Results for point defects in crystals that contain scandium: substitution energy and distance to the site's neighbours

For 10 point defects in crystals that contain scandium, substitution energy and distance to the site's neighbours were calculated with LDA using Quantum ESPRESSO. The results are given below.

```
crystal,crystal structure,defect,substitution energy (eV),mean distance to neighbours (Å)
Sc2AlInN4,P2/m,"Sr-doped, −0.5% biaxial strain in the (001) plane, cell of 32 atoms",5.808,2.31
Sc3In2N5,Immm,"Sn-doped, cell of 30 atoms",5.620,2.22
Sc2AlInO6,R3,"Ge-doped, cell of 40 atoms",5.250,1.92
YSc2N3,I4/mmm,"C-doped, cell of 30 atoms",4.463,2.31
Sc2Al2InN5,R3m,"Co-doped, cell of 40 atoms",3.142,2.06
ScAlInN3,P3m1,"S-doped, cell of 24 atoms",2.487,2.34
Sc3InN4,Cmmm,"Sn-doped, cell of 32 atoms",0.390,2.22
ScAlN2,R-3m,"Zr-doped, +2% biaxial strain in the (0001) plane, cell of 32 atoms",0.239,2.20
YScN2,P3m1,"Zr-doped, cell of 36 atoms",-0.890,2.25
Sc2VN3,P-3m1,"Hf-doped, cell of 24 atoms",-1.451,2.15
```

The highest substitution energy in the table belongs to Sr-doped Sc2AlInN4 (5.808 eV), the lowest to Hf-doped Sc2VN3 (-1.451 eV). Substitution energy and distance to the site's neighbours do not follow each other in any evident way here. Averaged over the 6 crystals that contain indium, the substitution energy is 3.783 eV. Averaged over the rest, it is 0.590 eV.

Conditions: neutral defects. Reference for exchanged atoms: the pure elements.